### Net spin moments per atom in a set of crystals of three elements

We calculated the net spin moments per atom of 12 crystals of three elements with LDA, using GPAW with local orbitals, and the results are collected in the table. The geometry of each crystal comes from an earlier relaxation with rev-vdW-DF2. Unlike the other columns, the mean atomic mass needs no calculation beyond the chemical formula.

```
crystal,structure,mean atomic mass (u),net moment per atom (μB)
MnPS3,C2/m,36.42,0.00
GaFeCl6,R3,42.28,0.56
Fe2PCl,P4mm,44.53,1.05
VMoS4,P-6m2,45.86,0.00
TiReS4,P-3m1,60.39,0.00
MnPSe3,R-3,64.56,0.00
Ag2ReCl6,R-3,68.29,0.33
MnTeS,P2/m,71.53,0.89
V4Te5Se3,P3m1,89.89,0.24
HfVSe4,P-3m1,90.89,0.17
V2Ge2Te5,P-3m1,98.35,0.45
VMoTe4,P-6m2,109.55,0.14
```

If we set the net spin moment per atom against the mean atomic mass, no clear pattern emerges for these crystals. Averaged over the 3 crystals that contain chlorine, the net spin moment per atom comes to 0.65 μB. For the remaining crystals the mean is 0.21 μB.